This table gives change in volume per atom, distance to the site's neighbours and substitution energy for 11 point defects in crystals that contain zinc. The values are not measured. They were calculated with PET-OMat-S, using UPET.

| crystal | crystal structure | defect | change in volume (%) | mean distance to neighbours (Å) | substitution energy (eV) |
|---|---|---|---|---|---|
| ZnSnAs2 | R3m | Te-doped, cell of 28 atoms | 2.3 | 2.759 | −0.30 |
| ZnCu2GeS4 | I-42m | In-doped, cell of 40 atoms | 1.7 | 2.524 | 1.00 |
| Zn2BeCd3S6 | P3m1 | Bi-doped, cell of 36 atoms | 1.4 | 2.712 | 2.13 |
| MgZnSe2 | P6_3mc | Na-doped, +1.2% biaxial strain in the (0001) plane, cell of 32 atoms | 0.9 | 2.702 | 1.41 |
| Zn3Cd2S5 | R3m | Mg-doped, cell of 30 atoms | 0.9 | 2.478 | −1.26 |
| ZnTe | zinc blende | W-doped, cell of 32 atoms | 0.9 | 2.699 | 4.41 |
| La2TiZnO6 | R-3 | Hf-doped, cell of 30 atoms | 0.6 | 2.098 | 1.11 |
| ZnCdSi2As4 | I-4 | Au-doped, cell of 64 atoms | 0.3 | 2.552 | 0.80 |
| ZnCd3Se4 | P-43m | As-doped, cell of 32 atoms | 0.2 | 2.547 | 1.62 |
| MgZn2Hg2Te5 | I-4m2 | Al-doped, cell of 50 atoms | −0.2 | 2.680 | 0.99 |
| MgZnCdO3 | P2_1/m | Cu-doped, cell of 24 atoms | −2.2 | 2.255 | 1.26 |

For these crystals, the substitution energy and the distance to the site's neighbours are not related in any obvious way.